Calculated formation energy, density and volume per atom of crystals that contain cobalt

Here we have calculated the formation energy, density and volume per atom for 9 crystals that contain cobalt, using SevenNet-l3i5 as the method and SevenNet 0.13.0 as the program, and collected the results in a table. The mean atomic mass in the table is not a result of the calculations. It follows directly from the chemical formula.

| crystal | mean atomic mass (u) | formation energy (eV/atom) | density (g/cm³) | volume per atom (Å³) |
|---|---|---|---|---|
| YCo5 (P6/mmm) | 64 | −0.148 | 7.664 | 13.851 |
| CoNiPd2 (Cm) | 83 | 0.037 | 10.267 | 13.362 |
| Co2Pd (P-6m2) | 75 | 0.054 | 9.776 | 12.699 |
| CoRh (Fd-3m) | 81 | 0.114 | 10.701 | 12.557 |
| Co2Ru (C2/m) | 73 | 0.067 | 9.987 | 12.134 |
| CoNi3Si4 (Pm) | 43 | −0.523 | 5.980 | 12.057 |
| Co5Si3Ge2 (P4/mmm) | 52 | −0.327 | 7.596 | 11.459 |
| CoNi6Pt (R-3m) | 76 | 0.052 | 10.987 | 11.451 |
| Co3Ni5 (P2/m) | 59 | −0.021 | 9.082 | 10.748 |

The formation energy and the density generally go up together here: where the formation energy is higher, the density is usually higher too. Not every pair follows the trend, however. Co2Pd has a higher formation energy than CoNiPd2, with 0.054 eV/atom compared with 0.037 eV/atom, but its density of 9.776 g/cm³ is lower than the 10.267 g/cm³ of CoNiPd2. If we sort the table by formation energy, CoRh comes out on top with 0.114 eV/atom, and CoNi3Si4 sits at the bottom with −0.523 eV/atom.